The table below lists the ionisation energy, electron affinity and band gap of 8 films with (001) faces, all of which I calculated with rev-vdW-DF2 in CP2K. Before these calculations I relaxed the crystal structures with a different method, PBEsol.

\begin{tabular}{lrrrrr}
\hline
crystal & crystal structure & film & ionisation energy (eV) & electron affinity (eV) & band gap (eV) \\
\hline
BaO(001) & rock salt & 8.4 Å & 3.3 & 1.60 & 1.742 \\
ScAlN2(001) & I4\_1/amd & 6.3 Å & 4.0 & 2.58 & 1.449 \\
Sc4InN5(001) & I4/m & 4.5 Å & 4.1 & 2.62 & 1.503 \\
SiO2(001) & P4\_12\_12 & 8.8 Å & 8.3 & 4.29 & 3.975 \\
TaNO(001) & C2/m & 12.8 Å & 6.3 & 4.58 & 1.690 \\
TaInSe2S2(001) & P2\_1/c & 6.3 Å & 5.8 & 4.98 & 0.839 \\
GaInO3(001) & C2/m & 5.9 Å & 6.9 & 6.15 & 0.752 \\
LiAgF4(001) & P2\_1/c & 12.1 Å & 9.0 & 8.43 & 0.593 \\
\hline
\end{tabular}

- The largest band gap in the table belongs to SiO2(001) (3.975 eV), the smallest to LiAgF4(001) (0.593 eV).
- I see a general tendency for the band gap to be smaller in crystals whose electron affinity is larger.
- Compare SiO2(001) and ScAlN2(001). Although the electron affinity of SiO2(001) (4.29 eV) is larger than that of ScAlN2(001) (2.58 eV), the band gap of SiO2(001) (3.975 eV) is larger than that of ScAlN2(001) (1.449 eV).
- I compared the 4 crystals that contain oxygen with the remainder. Their mean band gap is 2.040 eV, that of the others 1.096 eV.